Table of elastic constant C12 and density of states near the Fermi level for crystals that contain indium

The table lists the elastic constant C12 and density of states near the Fermi level of 11 crystals that contain indium, calculated with PBE+D3(BJ) in CP2K.

```json
[
  {"crystal": "LiInAg2 (Heusler)", "C12 (GPa)": 70, "DOS within 0.2 eV of the Fermi level (states/eV per atom)": 0.3},
  {"crystal": "Na2InSn (P6_3/mmc)", "C12 (GPa)": 52, "DOS within 0.2 eV of the Fermi level (states/eV per atom)": 0.5},
  {"crystal": "InAuSb2 (R3m)", "C12 (GPa)": 50, "DOS within 0.2 eV of the Fermi level (states/eV per atom)": 0.6},
  {"crystal": "InPb2 (I4/mmm)", "C12 (GPa)": 45, "DOS within 0.2 eV of the Fermi level (states/eV per atom)": 0.5},
  {"crystal": "In2O (Pn-3m)", "C12 (GPa)": 41, "DOS within 0.2 eV of the Fermi level (states/eV per atom)": 0.5},
  {"crystal": "InSn (NiAs type)", "C12 (GPa)": 40, "DOS within 0.2 eV of the Fermi level (states/eV per atom)": 0.5},
  {"crystal": "GaInSbP (R3m)", "C12 (GPa)": 37, "DOS within 0.2 eV of the Fermi level (states/eV per atom)": 0.2},
  {"crystal": "CaIn2Si2 (P4mm)", "C12 (GPa)": 36, "DOS within 0.2 eV of the Fermi level (states/eV per atom)": 0.2},
  {"crystal": "GaInSbAs (R3m)", "C12 (GPa)": 35, "DOS within 0.2 eV of the Fermi level (states/eV per atom)": 0.1},
  {"crystal": "InAs (rock salt)", "C12 (GPa)": 29, "DOS within 0.2 eV of the Fermi level (states/eV per atom)": 0.6},
  {"crystal": "Ca2LiIn (Heusler)", "C12 (GPa)": 22, "DOS within 0.2 eV of the Fermi level (states/eV per atom)": 0.6}
]
```

At the upper end of the range of elastic constant C12 lies LiInAg2 with 70 GPa. At the lower end lies Ca2LiIn with 22 GPa. When the crystals are ordered by elastic constant C12, the values of the density of states near the Fermi level show no clear trend.